**Table of formation energy and net spin moment per atom for crystals of space group Pm**

I ran PBE+D3(BJ) calculations in GPAW 26.7.0 for 8 crystals of space group Pm, and the table gives their formation energy and net spin moment per atom. The mean atomic mass column is derived from the formulas, not from the calculations.

```
crystal	formation energy (eV/atom)	mean atomic mass (u)	net moment per atom (μB)
Ti2V2SeS7	-1.08	42	0.127
V2Mo2SeS7	-0.96	50	0.122
ZrVSe2S2	-1.12	61	0.176
V2W2SeS7	-0.93	64	0.121
Ti2I2BrCl3	-1.47	67	0.012
VBiAs2Cl2	-0.38	80	0.297
ScVAs3I3	-0.50	88	0.275
Re2W2Te3SeS4	-0.35	111	0.022
```

In this set, Re2W2Te3SeS4 has the highest formation energy and Ti2I2BrCl3 the lowest formation energy, with values of -0.35 eV/atom and -1.47 eV/atom. The formation energy and the mean atomic mass tend to move together in this set: crystals with a higher formation energy usually have a higher mean atomic mass. V2Mo2SeS7 does not follow this: its formation energy is higher than that of Ti2I2BrCl3 (-0.96 eV/atom against -1.47 eV/atom), yet its mean atomic mass is lower (50 u against 67 u).

These results say nothing about whether every crystal here can be made. Some are known only from calculations.